# Arsenic-doped crystals and their calculated substitution energy and distance to the site's neighbours

In this exercise we examine 15 arsenic-doped crystals. The table reports their substitution energy and distance to the site's neighbours, each calculated with PBE as implemented in CP2K 2026.2.

\begin{tabular}{lrrrr}
\hline
crystal & crystal structure & defect & substitution energy (eV) & mean distance to neighbours (Å) \\
\hline
Cd2TeSe & R3m & As-doped, cell of 28 atoms & 1.71 & 2.6227 \\
Si & diamond & As-doped, cell of 32 atoms & 0.51 & 2.4447 \\
Si2Ge & Cm & As-doped, cell of 24 atoms & 0.50 & 2.4935 \\
ZrSO & P4/nmm & As-doped, cell of 24 atoms & 2.59 & 2.9594 \\
Zr2Ge2PCl & P4mm & As-doped, cell of 24 atoms & -0.01 & 2.7715 \\
TiSn2Se6 & – & As-doped, sheet, cell of 27 atoms & 1.32 & 2.7321 \\
SiGe5 & R3 & As-doped, cell of 24 atoms & 0.15 & 2.5596 \\
Pb6Te5Se & C2/m & As-doped, cell of 24 atoms & 1.27 & 3.0599 \\
Sn3Te2Se & P-3m1 & As-doped, −0.75\% biaxial strain in the (0001) plane, cell of 24 atoms & 0.76 & 2.9692 \\
SiGe & P-3m1 & As-doped, cell of 32 atoms & 0.52 & 2.4707 \\
Hf3Ge2 & P4/mbm & As-doped, cell of 30 atoms & -0.56 & 2.8000 \\
TaSe2 & – & As-doped, sheet, cell of 36 atoms & 1.66 & 2.5932 \\
CdTe & Imm2 & As-doped, +1\% biaxial strain in the (110) plane, cell of 32 atoms & 1.34 & 2.6221 \\
HfTaPtSe6 & – & As-doped, sheet, cell of 27 atoms & 0.92 & 2.6403 \\
SiGe3 & P6\_3mc & As-doped, −1.6\% biaxial strain in the (0001) plane, cell of 32 atoms & 0.52 & 2.4811 \\
\hline
\end{tabular}

The highest substitution energy in the table belongs to As-doped ZrSO (2.59 eV), the lowest to As-doped Hf3Ge2 (-0.56 eV). No consistent connection between the substitution energy and the distance to the site's neighbours can be discerned in these data. If we separate the 6 crystals that contain germanium from the rest, we find a mean substitution energy of 0.19 eV for them and of 1.34 eV for the others. Here the defects are neutral, and the atoms added or removed are exchanged with the pure elements.